# Calculated formation energy, effective hole mass and mean nearest-neighbour distance for crystals of three elements

We run r2SCAN calculations in the unnamed code on 15 crystals of three elements and collect their formation energy, effective hole mass and mean nearest-neighbour distance in the table below.

\begin{tabular}{lrrr}
\hline
crystal & formation energy (eV/atom) & hole mass (mₑ) & mean nearest-neighbour distance (Å) \\
\hline
LuGaO3 (C2/m) & -2.965 & 1.3 & 1.91 \\
Hf2GeO6 (P-3m1) & -2.797 & 1.0 & 2.08 \\
VAlO4 (Cmmm) & -2.757 & 1.7 & 1.86 \\
AlInO3 (P6\_3/mmc) & -2.549 & 1.5 & 1.94 \\
SrCaO4 (I422) & -1.973 & 1.2 & 1.84 \\
K3Na2Br5 (I4/mmm) & -1.973 & 1.5 & 3.12 \\
V2In4O7 (P-3m1) & -1.817 & 0.2 & 1.96 \\
BiTeF (P6\_3mc) & -1.204 & 0.5 & 2.70 \\
AlGa2N3 (P3m1) & -0.974 & 0.6 & 1.92 \\
Zn5TeS4 (I-4m2) & -0.871 & 0.5 & 2.38 \\
Li5AgTe3 (P-62m) & -0.783 & 0.6 & 2.76 \\
NbAgS3 (R3) & -0.726 & 1.1 & 2.37 \\
LiAu7O4 (C2/m) & -0.233 & 0.3 & 1.99 \\
HfSi4C5 (P3m1) & -0.232 & 0.4 & 1.91 \\
Si9GeSn2 (P31m) & 0.108 & 0.2 & 2.40 \\
\hline
\end{tabular}

When the effective hole mass goes up, the formation energy mostly goes down. NbAgS3 breaks this: its effective hole mass is 1.1 mₑ against 0.2 mₑ for V2In4O7, so it has the larger effective hole mass, yet its formation energy of −0.726 eV/atom is higher than the −1.817 eV/atom of V2In4O7. The same thing happens with K3Na2Br5 and Hf2GeO6. Going from Hf2GeO6 to K3Na2Br5, the effective hole mass rises from 1.0 mₑ to 1.5 mₑ, and still the formation energy of K3Na2Br5, at −1.973 eV/atom, is higher than the −2.797 eV/atom of Hf2GeO6. If we split the table, the 3 crystals that contain aluminium average 1.3 mₑ in effective hole mass, while the rest average 0.7 mₑ.